Table of calculated elastic constant C11 and volume per atom for crystals of space group P4/mmm that contain silicon

For 10 crystals of space group P4/mmm that contain silicon, the elastic constant C11 and volume per atom were calculated with SevenNet-l3i5. The calculations were performed with SevenNet, and the results are collected in the table. Calculations of this kind do not show whether all of these crystals can be made, and some of them exist only on paper.

| crystal | C11 (GPa) | volume per atom (Å³) |
|---|---|---|
| CaSiB12 | 328.40 | 10.136 |
| SrSiB12 | 314.49 | 10.339 |
| BaSiB12 | 293.91 | 10.641 |
| La2ZnSiO6 | 279.37 | 11.534 |
| FeSi2 | 224.58 | 12.540 |
| Co5Si3Ge2 | 210.99 | 11.459 |
| Co2NiRuSi8 | 196.25 | 13.464 |
| TiNiSi2 | 186.32 | 12.874 |
| CoMoSi4 | 169.27 | 14.359 |
| La6ZnSiC2 | 105.83 | 27.640 |

Of the crystals listed, La6ZnSiC2 has the largest volume per atom (27.640 Å³) and CaSiB12 the smallest volume per atom (10.136 Å³). The volumes per atom and elastic constants C11 in the table are broadly anticorrelated: crystals with a larger volume per atom mostly show a lower elastic constant C11. An exception to this trend is La2ZnSiO6: its volume per atom is larger than that of Co5Si3Ge2 (11.534 Å³ vs 11.459 Å³), yet its elastic constant C11 is higher (279.37 GPa vs 210.99 GPa). Descending the group in the series CaSiB12 10.136 Å³, SrSiB12 10.339 Å³, BaSiB12 10.641 Å³ leads to a higher volume per atom at every step.